**Maximum shift of a host atom and defect formation energy of oxygen interstitials from calculation**

For 11 oxygen interstitials, the maximum shift of a host atom and defect formation energy listed here were calculated with MACE-MPA-0+D3(BJ), using MACE.

<table>
<tr><th>crystal</th><th>crystal structure</th><th>defect</th><th>max. shift of a host atom (Å)</th><th>defect formation energy (eV)</th></tr>
<tr><td>Al3In2Sb3P2</td><td>R3m</td><td>O interstitial, cell of 31 atoms</td><td>0.42</td><td>-3.14</td></tr>
<tr><td>GaIn3Te4</td><td>P3m1</td><td>O interstitial, cell of 33 atoms</td><td>0.43</td><td>-1.24</td></tr>
<tr><td>Bi2SeO5</td><td>Aem2</td><td>O interstitial, cell of 33 atoms</td><td>0.47</td><td>-0.61</td></tr>
<tr><td>AlInAsP</td><td>R3m</td><td>O interstitial, cell of 29 atoms</td><td>0.48</td><td>-2.68</td></tr>
<tr><td>MgIn2S4</td><td>spinel</td><td>O interstitial, cell of 29 atoms</td><td>0.49</td><td>-0.70</td></tr>
<tr><td>BaSrZrTiO6</td><td>F-43m</td><td>O interstitial, cell of 31 atoms</td><td>0.54</td><td>3.02</td></tr>
<tr><td>Al2GaInO6</td><td>P-3m1</td><td>O interstitial, cell of 31 atoms</td><td>0.70</td><td>1.90</td></tr>
<tr><td>SiO2</td><td>Pnnm</td><td>O interstitial, +0.8% biaxial strain in the (100) plane, cell of 25 atoms</td><td>0.75</td><td>5.27</td></tr>
<tr><td>ZnO</td><td>wurtzite</td><td>O interstitial, cell of 37 atoms</td><td>0.77</td><td>4.84</td></tr>
<tr><td>CdBr2</td><td>R-3m</td><td>O interstitial, cell of 37 atoms</td><td>0.79</td><td>0.44</td></tr>
<tr><td>ZrHf3O8</td><td>I-42m</td><td>O interstitial, cell of 25 atoms</td><td>0.89</td><td>2.20</td></tr>
</table>

The maximum shift of a host atom ranges from 0.42 Å for the O interstitial in Al3In2Sb3P2 to 0.89 Å for the O interstitial in ZrHf3O8. In general, a higher defect formation energy goes together with a larger maximum shift of a host atom, though not in every case. An exception appears with the O interstitial in BaSrZrTiO6 and the O interstitial in CdBr2. Although the O interstitial in BaSrZrTiO6 has the higher defect formation energy (3.02 eV against 0.44 eV), its maximum shift of a host atom of 0.54 Å is smaller than the 0.79 Å of the O interstitial in CdBr2. The O interstitial in SiO2 and the O interstitial in ZrHf3O8 likewise run against the tendency, since the O interstitial in SiO2 combines a higher defect formation energy (5.27 eV versus 2.20 eV for the O interstitial in ZrHf3O8) with a maximum shift of a host atom of 0.75 Å, which is smaller than the 0.89 Å found for the O interstitial in ZrHf3O8. On average, the maximum shift of a host atom is 0.50 Å for the 5 crystals that contain indium, against 0.70 Å for the rest.